The table lists the effective electron mass and minimum direct gap of 7 crystals of three elements, calculated with WC in ABINIT. Before these calculations, the structures had been relaxed with PBE. Unlike the other columns, the mean atomic mass follows directly from the formula.

```
crystal     structure  electron mass (mₑ)  mean atomic mass (u)  minimum direct gap (eV)
CaTiO3           Amm2                 0.8                    27                      2.9
SrTiO3           Amm2                 0.6                    37                      2.5
GeSnO4        P-42_1m                 0.2                    43                      0.6
ZrSO     half-Heusler                 0.5                    46                      1.5
BaTiO3           Amm2                 0.8                    47                      2.8
HfGeO4          P-4m2                 0.2                    53                      0.9
HfSnO4        P-42_1m                 0.4                    60                      2.3
```

At 2.9 eV, the minimum direct gap of CaTiO3 is the largest in the table. That of GeSnO4, at 0.6 eV, is the smallest. As a rule, the effective electron mass is larger where the minimum direct gap is larger, with some exceptions.

HfSnO4 runs against this: its minimum direct gap is larger than that of ZrSO (2.3 eV against 1.5 eV), yet its effective electron mass is smaller (0.4 mₑ against 0.5 mₑ). Averaged over the 3 crystals that contain titanium, the minimum direct gap is 2.7 eV, against 1.3 eV for the rest. The minimum direct gap follows no single direction along CaTiO3 2.9 eV, SrTiO3 2.5 eV, BaTiO3 2.8 eV, where only one element changes down its group.